Crystals of space group Pm-3m: shear modulus, elastic constant C12 and elastic constant C44

The table below lists shear modulus, elastic constant C12 and elastic constant C44 for 9 crystals of space group Pm-3m, calculated with PET-OMat-S in UPET 0.3.1. The mean atomic mass is not a calculated result. It follows directly from the formula.

```json
[
  {"crystal": "Hf4C3N", "shear modulus (GPa)": 184, "C12 (GPa)": 107.5, "C44 (GPa)": 169.3, "mean atomic mass (u)": 96},
  {"crystal": "Zr3TaC4", "shear modulus (GPa)": 172, "C12 (GPa)": 104.6, "C44 (GPa)": 154.8, "mean atomic mass (u)": 63},
  {"crystal": "Mn4N", "shear modulus (GPa)": 122, "C12 (GPa)": 92.1, "C44 (GPa)": 104.9, "mean atomic mass (u)": 47},
  {"crystal": "Co3NiSi8", "shear modulus (GPa)": 60, "C12 (GPa)": 131.4, "C44 (GPa)": 72.7, "mean atomic mass (u)": 38},
  {"crystal": "Mg3H3N", "shear modulus (GPa)": 66, "C12 (GPa)": 39.2, "C44 (GPa)": 69.6, "mean atomic mass (u)": 13},
  {"crystal": "ZnIr3N", "shear modulus (GPa)": 63, "C12 (GPa)": 181.4, "C44 (GPa)": 51.3, "mean atomic mass (u)": 131},
  {"crystal": "Mg3PH3", "shear modulus (GPa)": 38, "C12 (GPa)": 23.4, "C44 (GPa)": 33.8, "mean atomic mass (u)": 15},
  {"crystal": "Mg3AsH3", "shear modulus (GPa)": 34, "C12 (GPa)": 22.0, "C44 (GPa)": 30.5, "mean atomic mass (u)": 22},
  {"crystal": "Mg3SbH3", "shear modulus (GPa)": 25, "C12 (GPa)": 19.5, "C44 (GPa)": 21.9, "mean atomic mass (u)": 28}
]
```

Of all entries, Hf4C3N shows the highest elastic constant C44 (169.3 GPa) and Mg3SbH3 the lowest (21.9 GPa). Crystals with a higher elastic constant C44 tend to have a higher shear modulus as well, though not in every case. For Co3NiSi8 and Mg3H3N the order is different: Co3NiSi8 has the higher elastic constant C44 (72.7 GPa versus 69.6 GPa), while its shear modulus (60 GPa) is lower than that of Mg3H3N (66 GPa). The mean elastic constant C44 is 38.9 GPa for the 4 crystals that contain hydrogen and 110.6 GPa for the rest.